## Crystals that contain tantalum: calculated Young's modulus, volume per atom and Debye temperature

We computed the Young's modulus, volume per atom and Debye temperature of 7 crystals that contain tantalum with PET-OMat-S in UPET 0.3.1. The values are listed below.

\begin{tabular}{lrrr}
\hline
crystal & Young's modulus (GPa) & volume per atom (Å³) & elastic Debye temperature (K) \\
\hline
TaNbSb2 (Cm) & 159 & 21.55 & 296.33 \\
TiTa8NbMo2 (P-1) & 128 & 17.74 & 235.08 \\
ZrTa3Si4 (Pmmm) & 177 & 16.43 & 350.44 \\
Ta3Nb3AsP5 (Cm) & 272 & 16.31 & 453.44 \\
TiTaSi2 (Pmmm) & 180 & 15.30 & 400.56 \\
Ta6CN2 (P-31c) & 330 & 13.62 & 401.09 \\
TaV4FeO12 (Cmmm) & 263 & 10.70 & 649.75 \\
\hline
\end{tabular}

In most cases, a higher Debye temperature goes together with a smaller volume per atom. A comparison of TaNbSb2 with TiTa8NbMo2 runs against this tendency: TaNbSb2 has a higher Debye temperature (296.33 K against 235.08 K), and yet its volume per atom, 21.55 Å³, is larger than the 17.74 Å³ of TiTa8NbMo2. Calculations of this kind do not show whether all of these crystals can be made, and some of them exist only on paper.